Calculations with RPA@r2SCAN in VASP 6.6.1 give the formation energies shown here. The set holds 10 crystals that contain vanadium. Each crystal structure was first relaxed with r2SCAN, then used in these calculations. The mean atomic mass is not a calculated result. It follows from the formula.

```
crystal	structure	formation energy (eV/atom)	mean atomic mass (u)
TiTaVN3	P-6	-1.1665	54
VS	NiAs type	-1.0850	42
VMoB2	Amm2	-0.6897	42
VCrB2	Amm2	-0.6717	31
VWB2	Amm2	-0.6513	64
Ta2VC3	P-3m1	-0.6355	75
V3MoC2	P-3m1	-0.4100	45
VRe	CsCl type	-0.3726	119
VRu3	Cu3Au type	-0.0962	89
VMo3	Fm-3m	-0.0960	85
```

Formation energy and mean atomic mass tend to move together. Where the formation energy is higher, the mean atomic mass is mostly higher. One exception is VCrB2 compared with TiTaVN3. The formation energy of VCrB2 is higher (-0.6717 eV/atom against -1.1665 eV/atom). Its mean atomic mass, 31 u, is still lower than the 54 u of TiTaVN3. Replace one element by the next one down its group: VCrB2 -0.6717 eV/atom, VMoB2 -0.6897 eV/atom, VWB2 -0.6513 eV/atom. The formation energy follows no single direction.